Listed below are 12 point defects in crystals that contain hafnium together with their maximum atomic spin moment and maximum gap near the Fermi level, as calculated with HSE06@PBE using GPAW. Before these calculations, all structures were relaxed with r2SCAN.

\begin{tabular}{lrrrr}
\hline
crystal & crystal structure & defect & max. spin moment of an atom (μB) & max. gap near the Fermi level (eV) \\
\hline
HfSi2Ge2SnN8 & P1 & Si vacancy (site 2 of 2), cell of 27 atoms & 0.29 & 1.0 \\
HfSi5N8 & I-4 & N vacancy (next to 2 Si), cell of 27 atoms & 0.12 & 1.3 \\
HfSnO4 & Pmn2\_1 & 6.25\% N & 0.28 & 2.4 \\
HfS2 & I-42d & Nb-doped, cell of 30 atoms & 0.52 & 2.4 \\
SrHfO3 & Cmcm & 4.17\% N & 0.25 & 2.7 \\
HfGeO4 & I4\_1/a & N-doped, cell of 24 atoms & 0.28 & 2.8 \\
ZrHfO4 & I4\_1/a & 6.25\% N & 0.27 & 2.8 \\
Zr3HfO8 & Pmm2 & 6.25\% N & 0.27 & 2.9 \\
ZrHfGe2O8 & I-4 & Ge vacancy (site 1 of 2), cell of 23 atoms & 0.45 & 3.4 \\
HfO2 & P2\_1/c & N-doped, cell of 24 atoms & 0.23 & 3.4 \\
HfGe3O8 & Cmmm & 12.5\% N & 0.32 & 3.4 \\
Mg2Hf3O8 & P6\_3mc & Mg vacancy (4-fold site), cell of 25 atoms & 0.38 & 3.9 \\
\hline
\end{tabular}

Here the maximum gap near the Fermi level varies without clear regard to the maximum atomic spin moment. Of all entries, the Mg vacancy in Mg2Hf3O8 shows the largest maximum gap near the Fermi level and the Si vacancy in HfSi2Ge2SnN8 the smallest, with values of 3.9 eV and 1.0 eV. The 9 crystals that contain oxygen have a mean maximum gap near the Fermi level of 3.1 eV, while the others average 1.6 eV.